## Calculated density and mean nearest-neighbour distance for crystals that contain silicon

The density and mean nearest-neighbour distance shown here for 7 crystals that contain silicon were obtained by calculation, with rMS-RPBEl as the method and VASP 6.6.1 as the program.

```
crystal            density (g/cm³)  mean nearest-neighbour distance (Å)
BaPtSi3 (I4mm)                 7.1                                 2.64
Pt2SiGe3 (Pn-3m)              10.0                                 2.58
TiSi (CsCl type)               4.2                                 2.70
MoSi2 (I4/mmm)                 6.3                                 2.60
PdPtSi2 (Pmn2_1)              10.0                                 2.43
LiIr2Si (Heusler)             14.5                                 2.50
SiSnAs2 (I-42d)                5.1                                 2.51
```

No crystal in the table exceeds TiSi in mean nearest-neighbour distance, which reaches 2.70 Å there, and none falls below PdPtSi2, at 2.43 Å. The density and the mean nearest-neighbour distance tend to run against each other. Where the density is higher, the mean nearest-neighbour distance is mostly smaller. BaPtSi3 does not fit this tendency: its density is higher than that of SiSnAs2 (7.1 g/cm³ against 5.1 g/cm³), yet its mean nearest-neighbour distance is larger (2.64 Å against 2.51 Å).